Calculated band gap, energy above the bulk and density of states near the Fermi level for single layers

Listed below are the band gap, energy above the bulk and density of states near the Fermi level of 11 single layers. The values were calculated with VASP at the rev-vdW-DF2 level.

```
crystal	band gap (eV)	energy above the bulk (J/m²)	DOS within 0.2 eV of the Fermi level (states/eV per atom)
CoO2	0.00	0.361	0.758
CuPbO2	0.00	0.475	0.239
FeCoTeSe	0.00	0.438	0.521
CaSiTe3	0.00	0.364	0.666
TiCdNiTe4	0.00	0.415	0.800
NbTeSe	0.00	0.408	1.049
PdPtTeS	0.00	0.738	0.643
ReWMo2S8	0.00	0.414	0.577
GaCCl	0.00	0.251	0.122
LiC12	0.00	0.459	0.169
ZrHfTaS6	0.00	0.361	0.329
```

A clear connection between energy above the bulk and density of states near the Fermi level cannot be established from these data. A mean energy above the bulk of 0.504 J/m² is found for the 3 crystals that contain sulfur, and of 0.396 J/m² for the others.